For 13 crystals of space group Cm that contain phosphorus, the table reports mean nearest-neighbour distance, shear modulus and bulk modulus. All entries come from PET-OMat-S+D3(BJ) calculations run in UPET.

| crystal | mean nearest-neighbour distance (Å) | shear modulus (GPa) | bulk modulus (GPa) |
|---|---|---|---|
| B2PN | 1.6034 | 104.7 | 184.3 |
| AlGa2SbP2 | 2.4014 | 40.4 | 70.2 |
| Al3GaIn2P6 | 2.3819 | 40.1 | 78.3 |
| AlGaIn3AsP4 | 2.4267 | 35.2 | 69.2 |
| Al4In8SbAsP10 | 2.4532 | 33.2 | 67.3 |
| Al2In4As3P3 | 2.4724 | 31.3 | 64.5 |
| AlGaIn4As3P3 | 2.4752 | 31.0 | 63.0 |
| In2AsP | 2.5761 | 27.9 | 58.9 |
| Al5In3Sb4As2P2 | 2.5160 | 27.9 | 58.0 |
| SiGeP2 | 2.2989 | 27.4 | 29.0 |
| Al3In5Sb4As2P2 | 2.5549 | 25.6 | 54.0 |
| Al3In3Bi3AsP2 | 2.5204 | 24.6 | 49.7 |
| AsPTeSe2 | 2.5051 | 21.8 | 35.3 |

- Values of mean nearest-neighbour distance range from 1.6034 Å for B2PN up to 2.5761 Å for In2AsP.
- Crystals with a larger mean nearest-neighbour distance mostly have a lower shear modulus, though there are exceptions.
- Consider Al4In8SbAsP10 and SiGeP2. Although the mean nearest-neighbour distance of Al4In8SbAsP10 is larger (2.4532 Å against 2.2989 Å), its shear modulus is higher: 33.2 GPa against 27.4 GPa.
- In2AsP is another exception: its mean nearest-neighbour distance is larger than that of AsPTeSe2 (2.5761 Å vs. 2.5051 Å), yet its shear modulus is higher (27.9 GPa vs. 21.8 GPa).